### Films with (110) faces compared by minimum direct gap, surface energy relative to the bulk and H2 and ionisation energy

Calculated values of minimum direct gap, surface energy relative to the bulk and H2 and ionisation energy for 6 films with (110) faces are collected in the table. The calculations used PBE in GPAW 26.7.0.

```
crystal	crystal structure	film	minimum direct gap (eV)	surface energy against bulk and H2 (J/m²)	ionisation energy (eV)
C(110)	diamond	6.3 Å, H-capped	2.271	-0.8	3.3
SiC(110)	zinc blende	7.8 Å, H-capped	2.185	-0.1	5.1
Si2Sn(110)	Imma	3.9 Å, H-capped	2.996	0.2	5.8
SiGe(110)	zinc blende	11.9 Å, H-capped	1.022	0.2	4.5
SiGe2Sn(110)	I-42d	8.3 Å, H-capped	1.189	0.3	4.6
Ge(110)	Ia-3	7.5 Å, H-capped	0.517	0.4	4.5
```

In most cases, the surface energy relative to the bulk and H2 is lower where the minimum direct gap is larger. Si2Sn(110) runs against this: its minimum direct gap is larger than that of SiC(110) (2.996 eV against 2.185 eV), yet its surface energy relative to the bulk and H2, 0.2 J/m², is higher than the -0.1 J/m² of SiC(110). For the 3 crystals that contain germanium, the mean minimum direct gap comes to 0.909 eV. The other crystals give a mean of 2.484 eV. With 2.996 eV, Si2Sn(110) has the largest minimum direct gap in the table, while Ge(110) has the smallest, 0.517 eV.